**Computed ionisation energy and electron affinity for films that contain caesium**

Collected here are the ionisation energy and electron affinity of 11 films that contain caesium. None of the values is taken from experiment, since each was obtained in a PBE+D3(BJ) calculation with CP2K. The geometries entering the calculations had been obtained earlier by relaxation with PBE.

```
crystal          crystal structure                    film  ionisation energy (eV)  electron affinity (eV)
Cs2PbCl6(111)                Fm-3m                  12.5 Å                    7.00                    5.33
CsH(110)                 CsCl type                  16.3 Å                    2.79                    0.55
Cs2O(11-20)                   R-3m                  10.7 Å                    2.08                    1.54
CsLiTeO4(100)                  I-4                   9.1 Å                    6.72                    4.04
CsGaS2(001)                   C2/c                  11.1 Å                    5.20                    2.58
Cs2C2SN2O(100)                   –   8 Å, O at the surface                    5.23                    1.08
CsBiF6(11-20)                  R-3                   8.2 Å                    9.63                    6.78
CsCSN(100)                       –   8 Å, S at the surface                    5.38                    1.36
CsKSnCl6(110)                F-43m                  14.9 Å                    7.29                    4.71
Cs2TeC2SN2(100)                  –  8 Å, Te at the surface                    5.06                    1.49
Cs2SeC2SN2(100)                  –  8 Å, Se at the surface                    5.27                    1.47
```

The electron affinity and the ionisation energy broadly rise together: crystals whose electron affinity is larger usually also have a higher ionisation energy. Not all crystals follow the trend, as Cs2O(11-20) and Cs2C2SN2O(100) show. The electron affinity is larger for Cs2O(11-20) (1.54 eV versus 1.08 eV), but the ionisation energy of Cs2O(11-20), 2.08 eV, is lower than that of Cs2C2SN2O(100), 5.23 eV. The ionisation energy of CsBiF6(11-20), 9.63 eV, is the highest in the set, whereas that of Cs2O(11-20), 2.08 eV, is the lowest.